# Data brief on crystals of space group R3m: bulk modulus and elastic constant C33

I ran AM05 calculations in SIESTA on 9 crystals of space group R3m, and the table below collects their bulk modulus and elastic constant C33.

| crystal | bulk modulus (GPa) | C33 (GPa) |
|---|---|---|
| AlInO3 | 185 | 319.9 |
| MgGeN2 | 127 | 289.4 |
| BaTiO3 | 120 | 250.9 |
| MgSnN2 | 113 | 215.2 |
| GaAlAs2 | 70 | 140.7 |
| MgHgS2 | 55 | 82.5 |
| Mg2Zn3Se5 | 53 | 95.6 |
| GaAlSb2 | 52 | 104.2 |
| KLaBrN | 43 | 70.3 |

I see a tendency for a higher bulk modulus to go with a higher elastic constant C33. It is not without exceptions. Compare MgHgS2 with GaAlSb2: MgHgS2 has the higher bulk modulus (55 GPa versus 52 GPa), but an elastic constant C33 (82.5 GPa) that is lower than that of GaAlSb2 (104.2 GPa). For bulk modulus, the range runs from 43 GPa for KLaBrN up to 185 GPa for AlInO3.